We calculated band gaps for 6 crystals that contain nitrogen. The method was LDA, and the program was Quantum ESPRESSO. Structure relaxation was done separately, with rev-vdW-DF2. Unlike the other columns, the mean atomic mass follows from the formula and was not calculated.

```
crystal           mean atomic mass (u)  band gap (eV)
B6SbN5 (R32)                        21           0.67
AlB5P2N4 (Cm)                       17           0.50
ScB2N3 (R-3c)                       18           0.48
In4B2P3N3 (P3m1)                    51           0.00
Ag4NCl (P-6m2)                      80           0.00
BSbN2 (P-6m2)                       40           0.00
```

Sorting by the mean atomic mass roughly sorts the crystals by the band gap in reverse. B6SbN5 and AlB5P2N4 go against the tendency. The mean atomic mass is higher for B6SbN5, at 21 u against 17 u. Its band gap is still larger, at 0.67 eV against 0.50 eV.